Calculated with SevenNet-l3i5 in SevenNet 0.13.0, the elastic constant C13, formation energy and elastic constant C33 of 7 crystals of space group P-3m1 that contain ruthenium are collected in the table below.

| crystal | C13 (GPa) | formation energy (eV/atom) | C33 (GPa) |
|---|---|---|---|
| NiRu5 | 186 | 0.08 | 442.20 |
| Co3Ni2Ru | 148 | 0.03 | 387.34 |
| Zr2RuN3 | 185 | -0.92 | 292.27 |
| CoRu2Si6 | 148 | -0.41 | 281.97 |
| Al3Ni2Ru | 136 | -0.71 | 267.07 |
| Co2RuSi6 | 152 | -0.44 | 228.47 |
| Cs4PtRuF12 | 10 | -2.31 | 19.30 |

- Formation energy and elastic constant C33 tend to rise together here: a higher elastic constant C33 mostly comes with a higher formation energy.
- Compared with Co2RuSi6, Zr2RuN3 has the higher elastic constant C33 (292.27 GPa against 228.47 GPa), yet its formation energy, at -0.92 eV/atom against -0.44 eV/atom, is lower.
- Formation energy ranges from -2.31 eV/atom for Cs4PtRuF12 to 0.08 eV/atom for NiRu5.